Calculations with PBE+D3(BJ) in VASP gave distance to the site's neighbours and maximum gap near the Fermi level for 12 point defects in crystals that contain selenium, as tabulated below.

```json
[
  {"crystal": "WSe2", "crystal structure": "P6_3/mmc", "defect": "V-doped, −4.5% biaxial strain in the (0001) plane, cell of 24 atoms", "mean distance to neighbours (Å)": 2.46, "max. gap near the Fermi level (eV)": 0.64},
  {"crystal": "MoSeS", "crystal structure": "Pm", "defect": "Sb-doped, cell of 24 atoms", "mean distance to neighbours (Å)": 2.73, "max. gap near the Fermi level (eV)": 0.38},
  {"crystal": "Sn4Se7S", "crystal structure": "P3m1", "defect": "Te-doped, cell of 36 atoms", "mean distance to neighbours (Å)": 2.90, "max. gap near the Fermi level (eV)": 0.34},
  {"crystal": "Mo2SeS3", "crystal structure": "Pmn2_1", "defect": "8.33% P", "mean distance to neighbours (Å)": 2.42, "max. gap near the Fermi level (eV)": 0.44},
  {"crystal": "Sb2SeSI2", "crystal structure": "P2_1/m", "defect": "12.5% Te", "mean distance to neighbours (Å)": 3.02, "max. gap near the Fermi level (eV)": 0.83},
  {"crystal": "Hg3AsSe4I", "crystal structure": "P6_3mc", "defect": "Sb-doped, cell of 36 atoms", "mean distance to neighbours (Å)": 2.75, "max. gap near the Fermi level (eV)": 0.30},
  {"crystal": "Sb2Se3", "crystal structure": "Pnma", "defect": "Ge-doped, cell of 40 atoms", "mean distance to neighbours (Å)": 2.85, "max. gap near the Fermi level (eV)": 0.70},
  {"crystal": "Sb2Te2Se", "crystal structure": "R3m", "defect": "Si-doped, cell of 35 atoms", "mean distance to neighbours (Å)": 2.76, "max. gap near the Fermi level (eV)": 0.22},
  {"crystal": "SnSeS", "crystal structure": "C2/m", "defect": "8.33% Nb", "mean distance to neighbours (Å)": 2.58, "max. gap near the Fermi level (eV)": 0.42},
  {"crystal": "Sb2TeSe2", "crystal structure": "R-3m", "defect": "25% Mg", "mean distance to neighbours (Å)": 2.86, "max. gap near the Fermi level (eV)": 0.21},
  {"crystal": "Bi2Se3", "crystal structure": "Pnma", "defect": "12.5% Cr", "mean distance to neighbours (Å)": 2.86, "max. gap near the Fermi level (eV)": 0.54},
  {"crystal": "HfSeS", "crystal structure": "P3m1", "defect": "Ta-doped, cell of 27 atoms", "mean distance to neighbours (Å)": 2.54, "max. gap near the Fermi level (eV)": 0.23}
]
```

Sb2SeSI2 with 12.5% Te has the largest distance to the site's neighbours, 3.02 Å, and Mo2SeS3 with 8.33% P the smallest, 2.42 Å. No clear link between maximum gap near the Fermi level and distance to the site's neighbours appears in these data. Mean distance to the site's neighbours is 2.87 Å for the 4 crystals that contain antimony and 2.65 Å for the rest.